Calculated band gap and mean nearest-neighbour distance of crystals of space group Fm-3m that contain bismuth

Below are calculated values for 6 crystals of space group Fm-3m that contain bismuth. The table gives the band gap and mean nearest-neighbour distance, computed with PBE in the unnamed plane-wave code.

| crystal | band gap (eV) | mean nearest-neighbour distance (Å) |
|---|---|---|
| AlFe6BiN2 | 0.00 | 2.1093 |
| KTi2BiO6 | 1.44 | 2.1247 |
| KHf2BiO6 | 0.91 | 2.2426 |
| KZr2BiO6 | 0.84 | 2.2542 |
| BiF3 | 3.95 | 2.5055 |
| Rb3Bi | 0.00 | 3.9600 |

The mean nearest-neighbour distance ranges from 2.1093 Å for AlFe6BiN2 to 3.9600 Å for Rb3Bi. The mean nearest-neighbour distance does not follow the band gap in any clear way here. The series KTi2BiO6 2.1247 Å, KZr2BiO6 2.2542 Å, KHf2BiO6 2.2426 Å replaces one element by the next one down its group. The mean nearest-neighbour distance neither rises nor falls all the way.